We ran LDA calculations in GPAW for 8 crystals of space group Pmmm that contain silicon. The table shows the resulting Fermi velocity and density of states near the Fermi level. Before the calculations, the structures were relaxed with PBEsol.

```
crystal,mean Fermi velocity (×10⁵ m/s),DOS within 0.2 eV of the Fermi level (states/eV per atom)
ZrHfSi2,4.4,0.45
NbPtSi2,5.0,0.57
HfNbSi2,5.3,0.55
TiPtSi2,4.4,0.55
Ti2SiGe,3.8,0.58
HfPtSi2,5.7,0.50
ZrNbSi2,5.1,0.58
NbNiSi2,4.2,0.51
```

The Fermi velocity and the density of states near the Fermi level show no clear relation in this table. The mean Fermi velocity is 5.1 ×10⁵ m/s for the 3 crystals that contain hafnium and 4.5 ×10⁵ m/s for the rest.